Calculations with PBEsol in VASP 6.6.1 give the electron affinity, ionisation energy, mean nearest-neighbour distance and band gap of 11 films with (10-10) faces. The table collects the results.

```
crystal            crystal structure                     film  electron affinity (eV)  ionisation energy (eV)  mean nearest-neighbour distance (Å)  band gap (eV)
GaIn3N4(10-10)                     –  12 Å, Ga at the surface                     5.1                     5.5                               2.0361            0.3
Cd3Se2S(10-10)                     –   11 Å, S at the surface                     4.6                     5.8                               2.5340            1.2
InP(10-10)                  wurtzite                   14.4 Å                     4.2                     5.1                               2.5149            0.9
AlSb(10-10)                 wurtzite                   15.0 Å                     3.9                     4.8                               2.6476            0.9
Zn2TeSe(10-10)                     –   7 Å, Se at the surface                     3.9                     5.7                               2.4387            1.8
ZnSe(10-10)                   P6_3mc                    3.5 Å                     3.7                     5.8                               2.3640            2.1
Y2Sc4Ga3N9(10-10)                  –    8 Å, Y at the surface                     3.4                     4.3                               2.0214            0.9
Ba3ICl5(10-10)                     –   14 Å, I at the surface                     2.9                     6.4                               3.0879            3.5
Cs2MgCdBr6(10-10)              P-3m1                   13.1 Å                     2.5                     5.8                               2.8764            3.4
Cs2ScCoBr6(10-10)              P-3m1                   13.1 Å                     2.4                     3.3                               2.8056            0.9
YF3(10-10)                     P-3m1                   13.6 Å                     1.7                     9.0                               2.2018            7.2
```

Of all entries, YF3(10-10) has the highest ionisation energy (9.0 eV). At the other end stands Cs2ScCoBr6(10-10), with 3.3 eV. Crystals with a larger band gap tend to have a higher ionisation energy as well. The rule is not strict. Y2Sc4Ga3N9(10-10) is an exception. Its band gap is larger than that of GaIn3N4(10-10) (0.9 eV against 0.3 eV). Yet its ionisation energy, 4.3 eV, is lower than that of GaIn3N4(10-10), 5.5 eV.